Calculated values of band gaps are tabulated for 10 crystals that contain antimony. The method is HSE03 and the program VASP 6.6.1. The crystal structures had previously been relaxed with PBE. Unlike the other columns, the mean atomic mass comes directly from the formula.

| crystal | structure | mean atomic mass (u) | band gap (eV) |
|---|---|---|---|
| B2SbN | P-4m2 | 39.35 | 0.000 |
| B2SbP | P3m1 | 43.59 | 0.807 |
| Al3SbAs2 | Imm2 | 58.76 | 1.664 |
| GaAlSb2 | Pmn2_1 | 85.06 | 1.052 |
| GaInSbAs3 | P3m1 | 88.51 | 0.000 |
| In2SbAs | P3m1 | 106.58 | 0.000 |
| Ba3SbN | P6_3/mmc | 109.55 | 1.208 |
| Ba6BiSbN2 | P-6m2 | 118.27 | 1.188 |
| Cs3Sb | Fm-3m | 130.12 | 1.025 |
| BiSb | P2_1/m | 165.37 | 0.000 |

No consistent trend connects the band gap with the mean atomic mass in the table.